Values of lattice parameter a, density and band gap for 8 crystals of space group R3 that contain lead follow. They were calculated with PBE in GPAW.

| crystal | a (Å) | density (g/cm³) | band gap (eV) |
|---|---|---|---|
| HfZn2PbO6 | 5.41 | 8.3 | 1.49 |
| ZnCuPb2O6 | 5.49 | 8.4 | 0.00 |
| Ru4SiPb3 | 7.55 | 12.2 | 0.00 |
| ZnPdPb2O6 | 5.61 | 8.5 | 0.35 |
| LuTaPb2O6 | 5.97 | 9.2 | 1.75 |
| Al2SnPbO6 | 5.31 | 7.0 | 1.30 |
| Ru4Ge3Pb | 7.00 | 10.9 | 0.00 |
| MgSn2PbO6 | 5.55 | 7.0 | 1.80 |

Of all entries, Ru4SiPb3 has the largest lattice parameter a and Al2SnPbO6 the smallest lattice parameter a, at 7.55 Å and 5.31 Å. A larger lattice parameter a tends to go with a higher density, with some exceptions. Compared with HfZn2PbO6, MgSn2PbO6 has the larger lattice parameter a (5.55 Å against 5.41 Å), yet its density of 7.0 g/cm³ is lower than the 8.3 g/cm³ of HfZn2PbO6. Averaged over the 3 crystals that contain zinc, the lattice parameter a is 5.50 Å. Over the others it is 6.28 Å. Measured volumes are usually slightly smaller than those from PBE, so measured densities are slightly higher.